Listed are 9 crystals that contain potassium together with their density and mean nearest-neighbour distance. The numbers come from calculations with PET-OMat-S, run in UPET 0.3.1. The mean atomic mass is not a calculated result. It follows directly from the chemical formula.

| crystal | density (g/cm³) | mean nearest-neighbour distance (Å) | mean atomic mass (u) |
|---|---|---|---|
| KNa2Cl3 (Immm) | 2.0 | 2.867 | 31.9 |
| K4CuP2 (R-3m) | 2.0 | 2.842 | 40.3 |
| KLaZrTiO6 (P2/m) | 5.2 | 2.135 | 41.3 |
| KNaGeAs2 (Ima2) | 3.2 | 2.799 | 56.9 |
| KAgMo2C2 (P-6m2) | 6.5 | 2.318 | 60.5 |
| KAgBr2 (P-3m1) | 4.2 | 3.049 | 76.7 |
| K2In2IBr2Cl (P4mm) | 3.6 | 3.267 | 78.7 |
| KGdIr2Se6 (P4/mmm) | 7.3 | 2.658 | 105.5 |
| KNaPb7 (P3m1) | 7.7 | 3.388 | 168.1 |

Looking down the table, you will see that a higher mean atomic mass mostly comes with a higher density, although not in every case. There are exceptions, KLaZrTiO6 among them. Its density (5.2 g/cm³) is higher than that of K2In2IBr2Cl (3.6 g/cm³), while its mean atomic mass (41.3 u) is lower than that of K2In2IBr2Cl (78.7 u). Although the atoms of K2In2IBr2Cl are heavier than those of KLaZrTiO6, each takes more room (35.9 Å³ against 13.3 Å³). As density is mean atomic mass divided by volume per atom, this makes K2In2IBr2Cl the less dense one.